Maximum atomic spin moment, change in volume per atom and distance to the site's neighbours for a set of point defects in crystals that contain strontium

Collected here are the maximum atomic spin moment, change in volume per atom and distance to the site's neighbours of 9 point defects in crystals that contain strontium, as obtained from PBEsol calculations in the unnamed code.

```
crystal     crystal structure                      defect  max. spin moment of an atom (μB)  change in volume (%)  mean distance to neighbours (Å)
BaSrIClF2                  Pm                      25% Te                              0.52                 3.217                           3.4354
SrS                 rock salt   P-doped, cell of 54 atoms                              0.49                 0.312                           3.0237
SrRuO3                   Imma   K-doped, cell of 30 atoms                              0.93                −0.410                           2.6512
Sr3Ti2O7               I4/mmm   P-doped, cell of 48 atoms                              0.40                 3.193                           2.3310
Sr2Ni2SiGe               Pmm2                      25% Fe                              1.78                 0.684                           2.3237
SrO2                     Cmcm  Sc-doped, cell of 48 atoms                              0.60                −4.458                           2.2914
Sr2TiFeO6              P4/mmm  Sn-doped, cell of 40 atoms                              2.56                 1.514                           2.0206
Sr2SnO4                  Cmce   V-doped, cell of 28 atoms                              0.80                −2.754                           1.9447
SrTiGeO5               P2_1/c   V-doped, cell of 32 atoms                              0.42                 0.450                           1.7516
```

The maximum atomic spin moment spans from 0.40 μB for P-doped Sr3Ti2O7 up to 2.56 μB for Sn-doped Sr2TiFeO6. No clear relation between change in volume per atom and maximum atomic spin moment appears in this table.